Mean nearest-neighbour distance, net spin moment per atom and formation energy for a set of crystals of space group F-43m

I calculated the mean nearest-neighbour distance, net spin moment per atom and formation energy of 16 crystals of space group F-43m with PBEsol in VASP, and the results are in the table below. Unlike the other columns, the mean atomic mass was not calculated but taken from the formula.

```
crystal     mean atomic mass (u)  mean nearest-neighbour distance (Å)  net moment per atom (μB)  formation energy (eV/atom)
InNi4Bi                    93.10                               2.6071                      0.01                        0.06
KNdMgHg                   102.06                               3.4130                      1.03                        0.04
LaLuFe4                    89.54                               2.6788                      1.24                       -0.01
YNbFe4                     67.53                               2.5820                      0.96                       -0.06
Fe2PtSn                   106.37                               2.6644                      1.33                       -0.07
GdScFe4                    70.93                               2.6073                      2.09                       -0.13
HfCoNiRu                   99.30                               2.6080                      0.64                       -0.14
YHfFe4                     81.80                               2.6088                      1.00                       -0.19
MnGaNiPt                   94.61                               2.5769                      1.02                       -0.37
Al4FeHgSe8                 71.15                               2.5083                      0.29                       -0.62
Fe4CoCuO8                  33.85                               1.8998                      0.57                       -1.19
AlFe4GeO8                  32.21                               1.8616                      1.21                       -1.58
BaSrFeBiO6                 58.58                               2.1130                      0.29                       -1.96
NaLaTaRuO6                 53.99                               2.1245                      0.06                       -2.43
SrCaScIrO6                 46.09                               2.1194                      0.00                       -2.44
KLaHfFeO6                  50.83                               2.0584                      0.20                       -2.63
```

The lowest formation energy belongs to KLaHfFeO6, at -2.63 eV/atom. The highest belongs to InNi4Bi, at 0.06 eV/atom. On the whole, the mean nearest-neighbour distance tends to be larger where the formation energy is higher. Compare InNi4Bi and Fe2PtSn: the formation energy is higher for InNi4Bi (0.06 eV/atom, against -0.07 eV/atom), but the mean nearest-neighbour distance is smaller (2.6071 Å, against 2.6644 Å). If you separate the 6 crystals that contain oxygen from the others, the mean formation energy comes to -2.04 eV/atom for them and -0.15 eV/atom for the rest.